# Crystals that contain tin: band gaps

We calculated the band gaps for 11 crystals that contain tin using PBEsol+D3(BJ) in Quantum ESPRESSO 7.5, and the results are gathered in the table. Be aware that the structures were not relaxed with the same method. The relaxation was done earlier with PBEsol. No calculation is behind the mean atomic mass. It is fixed by the composition given in the formula.

| crystal | structure | mean atomic mass (u) | band gap (eV) |
|---|---|---|---|
| AuSn | NiAs type | 158 | 0.0 |
| Cs2SnI6 | Fm-3m | 127 | 0.0 |
| CuAuSn2 | P-3m1 | 124 | 0.0 |
| SnAs | rock salt | 97 | 0.0 |
| Mg2Sn | antifluorite | 56 | 0.0 |
| ZnCdSn2O6 | R3 | 51 | 1.2 |
| MgCdSn2O6 | R3 | 47 | 1.7 |
| SnSiO4 | P2_1 | 35 | 3.1 |
| Mg2GeSnO6 | Cm | 34 | 0.4 |
| Mg4SiGe2SnO12 | P1 | 29 | 0.7 |
| CaSnB2O6 | R-3 | 28 | 3.9 |

There is a general tendency for a higher mean atomic mass to go with a smaller band gap. Do not expect it to hold for every pair. There are exceptions, ZnCdSn2O6 among them. Its mean atomic mass (51 u) is higher than that of Mg2GeSnO6 (34 u), while its band gap (1.2 eV) is larger than that of Mg2GeSnO6 (0.4 eV). If you separate out the 6 crystals that contain oxygen, their mean band gap comes to 1.8 eV. The remaining crystals have a mean of 0.0 eV.